# Summary of electron affinity and band gap in films that contain antimony

Below are electron affinity and band gap of 10 films that contain antimony, all computed with PBE using Quantum ESPRESSO 7.5. All crystal structures had been relaxed with PBEsol before these calculations.

\begin{tabular}{lrrrr}
\hline
crystal & crystal structure & film & electron affinity (eV) & band gap (eV) \\
\hline
Al7Sb2As5(110) & – & 14 Å, Sb at the surface & 4.4 & 0.28 \\
Sb4Te3Se3(010) & C2/m & 8.3 Å & 4.1 & 0.68 \\
Na2Mg2SbAs(110) & Pmma & 9.0 Å & 3.1 & 0.91 \\
Al2SbAs(11-20) & R3m & 12.6 Å & 4.3 & 0.68 \\
TlSbPBr(11-20) & R3m & 7.9 Å & 3.1 & 1.13 \\
AlSb(110) & – & 13 Å, Sb at the surface & 4.2 & 0.63 \\
BiSb(11-20) & R3m & 6.7 Å & 4.3 & 0.19 \\
GaInSb2(11-20) & P3m1 & 8.9 Å & 3.8 & 0.94 \\
InSb(11-20) & wurtzite & 9.2 Å & 3.7 & 1.04 \\
GaAlSb2(11-20) & R3m & 13.0 Å & 4.0 & 0.58 \\
\hline
\end{tabular}

A larger band gap mostly goes with a smaller electron affinity. Compared with GaAlSb2(11-20), Al2SbAs(11-20) has a larger band gap (0.68 eV, 0.58 eV) and still a larger electron affinity (4.3 eV, 4.0 eV). The 4 crystals that contain aluminium have a mean electron affinity of 4.2 eV, the others one of 3.7 eV.